This table gives calculated values of the c-axis Drude plasma energy, phonon-limited resistivity at 300 K and Poisson's ratio for 10 crystals that contain niobium. All calculations were carried out with PBEsol in the unnamed code.

```
crystal,structure,c-axis Drude plasma energy (eV),resistivity from phonons at 300 K (μΩ cm),Poisson's ratio
NbW2CN2,P-6m2,4.37,15,0.2317
Ti2NbCN2,P3m1,6.26,24,0.2306
Nb2C,CdI2 type,3.24,35,0.3871
NbVN2,P3m1,3.20,76,0.4216
Ta3Nb2,I4/mmm,8.26,16,0.3679
NbAlCuRh,P4mm,4.02,27,0.2899
TaNbN,P4/nmm,2.94,26,0.3109
Ta2NbN3,P-6,3.26,11,0.2520
Nb2AlN,R-3m,2.13,77,0.4150
ZrNbSi2,R-3m,2.99,53,0.3190
```

On the whole, the phonon-limited resistivity at 300 K is higher where the Poisson's ratio is higher. The trend does not hold everywhere. Compare Ta3Nb2 and NbAlCuRh, with a Poisson's ratio of 0.3679 and 0.2899 respectively. Although Ta3Nb2 has the higher Poisson's ratio, its phonon-limited resistivity at 300 K of 16 μΩ cm is lower than the 27 μΩ cm found for NbAlCuRh.